**Calculated density of states near the Fermi level and work function of films with (010) faces**

VASP was used with PBE+rVV10L to calculate the density of states near the Fermi level and work function of the 12 films with (010) faces tabulated below. The crystal structures had been relaxed beforehand with PBEsol, not with the method used for these calculations.

| crystal | crystal structure | film | DOS within 0.2 eV of the Fermi level (states/eV per atom) | work function (eV) |
|---|---|---|---|---|
| PtSi(010) | Pnma | 7.2 Å | 0.375 | 4.94 |
| Fe3Ni5Pd2B10(010) | – | 7 Å, Pd at the surface | 0.421 | 4.91 |
| FeNiB2(010) | – | 7 Å, Fe at the surface | 0.550 | 4.78 |
| NiPtSi2(010) | Pmc2_1 | 17.4 Å | 0.423 | 4.75 |
| NiPtGe2(010) | P2_1/m | 7.2 Å | 0.498 | 4.73 |
| TiPdSi2(010) | Pmn2_1 | 11.4 Å | 0.582 | 4.66 |
| VWSi4(010) | Cmmm | 15.6 Å | 0.535 | 4.39 |
| Pd2SiGe(010) | Pmc2_1 | 18.5 Å | 0.388 | 4.36 |
| TiPtSi2(010) | Pmn2_1 | 16.4 Å | 0.504 | 4.18 |
| TiSi(010) | Cmmm | 10.3 Å | 0.715 | 3.75 |
| Ti3MoCN(010) | Imm2 | 6.3 Å | 0.644 | 3.61 |
| ZrTiSi2(010) | Pmn2_1 | 6.7 Å | 0.582 | 2.79 |

On the whole, work function and density of states near the Fermi level move in opposite directions: where the work function is larger, the density of states near the Fermi level tends to be lower. The trend does not hold for FeNiB2(010) and Pd2SiGe(010). Although FeNiB2(010) has the larger work function of the two (4.78 eV versus 4.36 eV), its density of states near the Fermi level of 0.550 states/eV per atom is higher than that of Pd2SiGe(010) (0.388 states/eV per atom). Across the set, density of states near the Fermi level ranges from 0.375 states/eV per atom for PtSi(010) to 0.715 states/eV per atom for TiSi(010). The mean density of states near the Fermi level is 0.605 states/eV per atom for the 5 crystals that contain titanium and 0.456 states/eV per atom for those that do not.